## Mean nearest-neighbour distance and density for a set of crystals of space group P3m1

The mean nearest-neighbour distance and density in the following table are calculated values. They were obtained with MACE-MPA-0 in MACE for 21 crystals of space group P3m1. The column with the mean atomic mass was not calculated in the simulations but taken from the formula of each crystal.

| crystal | mean nearest-neighbour distance (Å) | density (g/cm³) | mean atomic mass (u) |
|---|---|---|---|
| AlGa2SbN2 | 2.09 | 5.29 | 53 |
| CdHg2Te2Se | 2.80 | 6.75 | 141 |
| InAu2Pd | 2.80 | 13.62 | 154 |
| CdHgPCl | 2.58 | 5.37 | 95 |
| ZnHg2SeS2 | 2.52 | 6.50 | 102 |
| CoNi2Cu3 | 2.50 | 8.90 | 61 |
| AlIn3As4 | 2.60 | 4.97 | 84 |
| GaSnPbH | 2.19 | 7.56 | 99 |
| Cd3Pb3SeS5 | 2.69 | 5.32 | 100 |
| Hf2NbSiC4 | 2.05 | 7.60 | 66 |
| BaSrCaMgSi2O8 | 1.85 | 4.25 | 34 |
| SiC | 1.90 | 3.15 | 20 |
| Al3GaSb4 | 2.69 | 4.43 | 80 |
| Mg3Zn2GeO6 | 2.00 | 3.98 | 31 |
| Re7W3 | 2.74 | 19.91 | 185 |
| MgCu3O4 | 1.96 | 4.91 | 35 |
| Al2GaP2N | 2.14 | 3.25 | 33 |
| V7GeSnC7 | 2.00 | 5.28 | 40 |
| In3NiAg | 2.75 | 8.22 | 102 |
| ZrFe6Si3Ge3 | 2.45 | 7.13 | 56 |
| CuRh | 2.60 | 10.39 | 83 |

GaSnPbH and Cd3Pb3SeS5 have nearly the same mean atomic mass (99 u and 100 u), but their mean nearest-neighbour distance differs clearly: 2.19 Å against 2.69 Å. In most cases, the crystals whose mean atomic mass is higher are also those whose mean nearest-neighbour distance is larger. Not every pair fits. Take ZnHg2SeS2 (mean atomic mass 102 u, mean nearest-neighbour distance 2.52 Å) and Al3GaSb4 (mean atomic mass 80 u, mean nearest-neighbour distance 2.69 Å): ZnHg2SeS2 has the higher mean atomic mass, yet its mean nearest-neighbour distance is smaller. A further exception appears when GaSnPbH is compared with CuRh. The mean atomic mass of GaSnPbH is higher, at 99 u versus 83 u, while the mean nearest-neighbour distance of GaSnPbH is smaller, at 2.19 Å versus 2.60 Å.